# Sheets that contain sulfur: electron affinity and minimum direct gap

The electron affinity and minimum direct gap of 9 sheets that contain sulfur were calculated with LDA, using SIESTA 5.4.2, and are given in the table.

```
crystal                     form  electron affinity (eV)  minimum direct gap (eV)
Ga2S3               single layer                     6.1                     0.73
Bi2S2O              single layer                     4.5                     0.88
Zr3TeSeS4           single layer                     5.3                     1.02
In2S3               single layer                     6.0                     1.11
Tl2S                single layer                     3.7                     1.38
MoS2       turned 180°, S over S                     4.4                     1.86
Ga6Se5S             single layer                     3.7                     2.38
Ga2SeS              single layer                     3.7                     2.49
Al2SeS              single layer                     4.1                     2.65
```

Electron affinity tends to be smaller where minimum direct gap is larger. One exception: the minimum direct gap of In2S3 is larger than that of Bi2S2O, 1.11 eV against 0.88 eV, yet its electron affinity, 6.0 eV, is larger than 4.5 eV.